Below are effective electron mass and minimum direct gap for 12 crystals of three elements. All values come from r2SCAN calculations run in VASP. The crystal structures had been relaxed with PBE before these calculations.

| crystal | structure | electron mass (mₑ) | minimum direct gap (eV) |
|---|---|---|---|
| Si2CO6 | C222 | 0.53 | 6.7 |
| CdSO4 | Pmn2_1 | 0.43 | 3.9 |
| Zr3HfO8 | Pmmm | 0.90 | 3.9 |
| Al2GaN3 | Immm | 0.38 | 3.3 |
| Sr2SO | R-3m | 0.47 | 3.3 |
| AlGaS3 | R32 | 0.46 | 2.0 |
| AuSbS2 | C2/c | 0.54 | 1.7 |
| ZnIn2O4 | spinel | 0.20 | 1.7 |
| Ge3Sn3N8 | Pm | 0.16 | 0.9 |
| Al2SbAs | R3m | 0.12 | 0.8 |
| Sn2TeS | Pm | 0.19 | 0.7 |
| MgGeO3 | Cm | 0.28 | 0.6 |

Zr3HfO8 has the largest effective electron mass in the table (0.90 mₑ), and Al2SbAs has the smallest effective electron mass (0.12 mₑ). For most crystals, the larger the effective electron mass, the larger the minimum direct gap. The trend does not always hold. AuSbS2 has a larger effective electron mass than CdSO4 (0.54 mₑ against 0.43 mₑ), yet its minimum direct gap is smaller: 1.7 eV compared with 3.9 eV. The effective electron mass hardly separates Si2CO6 (0.53 mₑ) from AuSbS2 (0.54 mₑ), while the minimum direct gap does, with 6.7 eV against 1.7 eV.